### Results for films that contain niobium: mean nearest-neighbour distance and surface energy

Listed below are 11 films that contain niobium with their mean nearest-neighbour distance and surface energy, as obtained from PET-OMat-S calculations in UPET.

```
crystal           crystal structure    film  mean nearest-neighbour distance (Å)  surface energy (J/m²)
TaNbSe8(110)                   P422  16.7 Å                                 2.55                  0.054
YNbPd(110)                     I4mm   4.6 Å                                 2.70                  1.067
NbN(10-10)                NiAs type  10.2 Å                                 2.19                  1.769
TaNbAl6(010)                   C2/m   3.9 Å                                 2.65                  1.835
Ti3Nb2N5(001)                  Immm   7.6 Å                                 2.10                  2.171
Nb5VN3(010)                      Cm  13.7 Å                                 2.08                  2.402
Ta2Nb2CN3(11-20)               P3m1   4.5 Å                                 2.10                  2.676
TaNb2N3(010)                   Amm2   8.9 Å                                 2.16                  2.688
Nb2Mo3(100)                    C2/m  13.0 Å                                 2.65                  2.792
NbMnB2(010)                    Amm2   9.6 Å                                 2.00                  3.172
NbW2(10-10)                   P-3m1  15.6 Å                                 2.70                  3.266
```

From these values, no systematic dependence of the surface energy on the mean nearest-neighbour distance can be identified.